The table below lists 14 crystals that contain antimony together with their mean nearest-neighbour distance and minimum optical phonon frequency, all of which were calculated with PBE in VASP.

\begin{tabular}{lrrr}
\hline
crystal & structure & mean nearest-neighbour distance (Å) & min. optical phonon at Γ (cm⁻¹) \\
\hline
SbF3 & Fm-3m & 2.4579 & -207.44 \\
Al2Ni3Sb2 & Cm & 2.5000 & 106.76 \\
NbCoSb & half-Heusler & 2.5845 & 187.16 \\
SbTe4 & P4/mcc & 2.9319 & -27.39 \\
NaSb & Fd-3m & 3.3218 & -117.65 \\
In3SbP2 & Imm2 & 2.6253 & 48.51 \\
GaIn2SbAs2 & P-3m1 & 2.8344 & 49.14 \\
In4SbP3 & P-43m & 2.6358 & 53.32 \\
Ga4SbAsP2 & R3m & 2.4381 & 42.16 \\
Ba2LaSbO6 & R-3 & 2.2113 & 35.38 \\
La4SbP3 & Pm-3m & 3.0937 & 47.82 \\
AlGaSbAs & Pmm2 & 2.5584 & 66.98 \\
SrHfSb2S2 & P4mm & 2.7592 & -104.39 \\
RuSbAs & Pmn2\_1 & 2.5350 & 93.35 \\
\hline
\end{tabular}

The minimum optical phonon frequency ranges from −207.44 cm⁻¹ for SbF3 up to 187.16 cm⁻¹ for NbCoSb, so these two crystals mark the lowest and the highest minimum optical phonon frequency in the table. Comparing the minimum optical phonon frequency with the mean nearest-neighbour distance across the table, we find no consistent pattern connecting them.

In reading the phonon frequencies below, keep in mind that a negative value is the usual way of writing an imaginary one, which means that the structure cannot be stable in this form.